### Computed minimum optical phonon frequency, longitudinal speed of sound and lattice parameter a for crystals of space group Fm-3m that contain oxygen

This entry gives the calculated minimum optical phonon frequency, longitudinal speed of sound and lattice parameter a for 12 crystals of space group Fm-3m that contain oxygen, obtained with PET-OMat-S in UPET.

```
crystal    min. optical phonon at Γ (cm⁻¹)  longitudinal speed of sound (km/s)   a (Å)
Ca2CoWO6                              −211                                6.46  7.9100
La2FeCoO6                             −199                                6.54  7.7369
LaAl2FeO6                             −266                                7.26  7.4993
BaCaMn2O6                             −162                                6.53  7.8276
KBaTa2O6                               124                                6.41  8.1615
Sr2MnFeO6                              −27                                6.56  7.8104
Ba2YNbO6                               −77                                6.32  8.5474
Ba2TiMoO6                              119                                6.57  8.1639
BaSrMn2O6                               32                                6.12  7.9011
Ba2MnMoO6                               98                                5.70  8.2888
La2MnCoO6                             −207                                6.15  7.8122
Al2SnPbO6                             −304                                5.90  7.5732
```

- KBaTa2O6 shows the highest minimum optical phonon frequency in the table, at 124 cm⁻¹, while Al2SnPbO6 shows the lowest minimum optical phonon frequency, at −304 cm⁻¹.
- As a rule, the lattice parameter a is larger where the minimum optical phonon frequency is higher, with some exceptions.
- Against the trend, the lattice parameter a of Sr2MnFeO6 is smaller than that of Ca2CoWO6, 7.8104 Å against 7.9100 Å, although its minimum optical phonon frequency is higher, −27 cm⁻¹ against −211 cm⁻¹.
- Likewise, KBaTa2O6 has a higher minimum optical phonon frequency than Ba2YNbO6 (124 cm⁻¹ against −77 cm⁻¹) and still a smaller lattice parameter a (8.1615 Å against 8.5474 Å).

When a phonon frequency in the table carries a minus sign, it represents an imaginary mode, which indicates that this form of the structure is not stable. The calculations leave open whether all of these crystals can be made, and some of them exist only on paper.